Longitudinal speed of sound and formation energy of crystals of space group Fm-3m

Using the unnamed code with LDA, we computed the longitudinal speed of sound and formation energy of 7 crystals of space group Fm-3m. The table summarizes the results.

```
crystal    longitudinal speed of sound (km/s)  formation energy (eV/atom)
BaSrNb2O6                                7.14                       -3.23
CaSiF6                                   6.77                       -3.76
BaSrHf2O6                                6.36                       -3.68
Zn6SnO8                                  6.08                       -1.59
LiPd7                                    5.00                       -0.17
CoPt7                                    4.52                       -0.01
LiPt7                                    4.51                       -0.26
```

In this set, the longitudinal speed of sound is highest for BaSrNb2O6 (7.14 km/s) and lowest for LiPt7 (4.51 km/s). As the formation energy rises, the longitudinal speed of sound mostly drops, though not in every case. Despite a formation energy of -3.23 eV/atom, higher than the -3.76 eV/atom of CaSiF6, BaSrNb2O6 has a longitudinal speed of sound of 7.14 km/s, which is higher than the 6.77 km/s of CaSiF6. Averaged over the 3 entries that contain oxygen, the longitudinal speed of sound is 6.53 km/s. For the rest it is 5.20 km/s.